The minimum direct gaps of 12 crystals of space group P3m1 that contain sulfur follow. They were calculated with GPAW, using r2SCAN. Structures: relaxed first with PBEsol, a separate method. Mean atomic mass comes from the chemical formula alone, not from the calculations.

\begin{tabular}{lrr}
\hline
crystal & mean atomic mass (u) & minimum direct gap (eV) \\
\hline
Mg6SeS5 & 32.1 & 3.461 \\
Zn3BeS4 & 41.7 & 3.292 \\
Mg4TeSeS2 & 46.0 & 2.057 \\
Zn5SnS6 & 53.2 & 0.912 \\
Zn3SeS2 & 56.5 & 2.178 \\
ZnCdSeS & 72.2 & 1.162 \\
ZnCd3SeS3 & 72.2 & 1.230 \\
BaHfS3 & 82.4 & 1.964 \\
Cd2SeS & 84.0 & 1.233 \\
Cd3Se2S & 87.9 & 1.100 \\
Cd3HgSeS3 & 89.1 & 0.800 \\
ZnHgSeS & 94.3 & 0.350 \\
\hline
\end{tabular}

Of all entries, Mg6SeS5 has the largest minimum direct gap: 3.461 eV. At the other end is ZnHgSeS, with 0.350 eV. As a rule, the minimum direct gap is smaller where the mean atomic mass is higher. The rule is not strict. An exception: BaHfS3 has a higher mean atomic mass than Zn5SnS6 (82.4 u against 53.2 u). Its minimum direct gap is larger all the same (1.964 eV against 0.912 eV). For the 5 crystals that contain cadmium, the minimum direct gap averages 1.105 eV. The remaining crystals average 2.031 eV.